The density and net spin moment per atom shown for these 8 crystals that contain tin come from r2SCAN+D3(BJ) calculations run in VASP 6.6.1. No calculation is needed for the mean atomic mass, which the formula fixes.

| crystal | structure | density (g/cm³) | net moment per atom (μB) | mean atomic mass (u) |
|---|---|---|---|---|
| ErAuSn | half-Heusler | 10.953 | 0.969 | 161.0 |
| CuSnO3 | Pmma | 6.619 | 0.200 | 46.1 |
| VSn3Se8 | P-3m1 | 5.851 | 0.119 | 86.6 |
| VSnSe4 | P2/m | 5.766 | 0.183 | 80.9 |
| V3SnSe8 | P-3m1 | 5.716 | 0.268 | 75.3 |
| VSnSe2S2 | P3m1 | 4.932 | 0.170 | 65.3 |
| VSnSe2S2 | Pm | 4.918 | 0.169 | 65.3 |
| CuSnH12N2O6 | P-1 | 3.211 | 0.045 | 14.5 |

Crystals with a larger net spin moment per atom tend to have a higher density, though not in every case. V3SnSe8 has a larger net spin moment per atom than VSn3Se8 (0.268 μB against 0.119 μB). Its density, at 5.716 g/cm³, is nevertheless lower than the 5.851 g/cm³ of VSn3Se8. At 0.969 μB, the net spin moment per atom of ErAuSn is the largest in the table. That of CuSnH12N2O6, at 0.045 μB, is the smallest.